# Ionisation energy and band gap across single layers

The table below lists the ionisation energy and band gap of 13 single layers, all calculated with rVV10 in VASP. All structures come from an earlier relaxation with PBEsol.

| crystal | ionisation energy (eV) | band gap (eV) |
|---|---|---|
| Sb4Se5S | 5.40 | 0.47 |
| As4Se5S | 5.35 | 0.72 |
| PtO2 | 6.97 | 1.72 |
| SnO2 | 8.51 | 2.68 |
| GeSiO3 | 6.00 | 4.23 |
| WMoSe4 | 5.31 | 1.55 |
| AlN | 5.39 | 2.73 |
| AlBN2 | 5.31 | 3.10 |
| Bi4Se5S | 5.97 | 0.82 |
| In4Se5S | 6.20 | 0.36 |
| Al3BN4 | 5.41 | 2.78 |
| BN | 5.83 | 4.42 |
| AlB3N4 | 5.62 | 3.86 |

- Band gap and ionisation energy don't follow each other in any obvious way here.
- SnO2 and AlN are close in band gap, 2.68 eV against 2.73 eV. In ionisation energy they sit well apart, 8.51 eV against 5.39 eV.
- For the 3 crystals that contain oxygen, the ionisation energy averages 7.16 eV. The others average 5.58 eV.